What follows is a table of maximum zone-centre phonon frequencies without LO shift for 10 crystals that contain tin, computed with PET-MAD-S 1.6 in UPET. I should add that the mean atomic mass was not calculated in the runs. You get it from the formula alone.

| crystal | mean atomic mass (u) | max. phonon at Γ, no LO shift (cm⁻¹) |
|---|---|---|
| Si4GeSnN8 (R3m) | 29.70 | 922.1 |
| Sc3SnB (Pm-3m) | 52.88 | 497.6 |
| SnAs2S4 (Pnma) | 56.68 | 373.3 |
| Si2GeSn (Pm) | 61.88 | 456.7 |
| Si3GeSn2 (I-4m2) | 65.72 | 368.5 |
| Cu2AgSn (R3m) | 88.42 | 179.2 |
| MgSn4Te4Se (I4mm) | 108.85 | 197.7 |
| Hf2SnC (P6_3/mmc) | 121.93 | 570.4 |
| Au2PdSn2Sb (P-4m2) | 143.26 | 146.8 |
| Ag3Au3Sn2 (R3m) | 143.99 | 127.7 |

Si4GeSnN8 has the highest maximum zone-centre phonon frequency without LO shift in the table, at 922.1 cm⁻¹. The lowest maximum zone-centre phonon frequency without LO shift belongs to Ag3Au3Sn2, at 127.7 cm⁻¹. On the whole, the mean atomic mass goes down as the maximum zone-centre phonon frequency without LO shift goes up: where the maximum zone-centre phonon frequency without LO shift is higher, the mean atomic mass is mostly lower. The tendency does not hold for Hf2SnC and SnAs2S4. Although Hf2SnC has a higher maximum zone-centre phonon frequency without LO shift (570.4 cm⁻¹ against 373.3 cm⁻¹), its mean atomic mass (121.93 u) is higher than that of SnAs2S4 (56.68 u). If you separate out the 3 crystals that contain germanium, their mean maximum zone-centre phonon frequency without LO shift is 582.4 cm⁻¹, compared with 299.0 cm⁻¹ for the rest.

Calculations of this sort don't establish that each crystal can be made, and some of them exist only on paper.